Each row of the table is one of 8 point defects in crystals that contain aluminium, and the columns give the gap between filled and empty levels and maximum atomic spin moment. These values were obtained by calculation with PBEsol0 in VASP 6.6.1. Before these calculations, the crystal structures had been relaxed with a different method, PBEsol.

```
crystal	crystal structure	defect	gap between filled and empty levels (eV)	max. spin moment of an atom (μB)
AlInCdO4	R3m	N-doped, cell of 28 atoms	0.00	0.541
Al6AsP5	P3m1	P vacancy (site 2 of 5), cell of 35 atoms	0.00	0.068
Al6InP7	R3m	P vacancy (site 5 of 7), cell of 41 atoms	0.00	0.085
Al2AsP	Cm	8.33% Sn	1.31	0.236
Al2GaN3	P3m1	Cd-doped, cell of 24 atoms	0.00	0.250
Al3InSb4	P-43m	H interstitial, cell of 33 atoms	0.51	0.107
LiAlH4	Cmm2	Al vacancy, +0.75% biaxial strain in the (110) plane, cell of 47 atoms	3.74	0.239
Al7Te10	R32	Si-doped, cell of 34 atoms	1.28	0.147
```

If we take only the crystals that contain indium, there are 3 of them, and their mean gap between filled and empty levels is 0.17 eV. The remaining ones come to 1.27 eV. If you look for a link between gap between filled and empty levels and maximum atomic spin moment here, you will not find a clear one.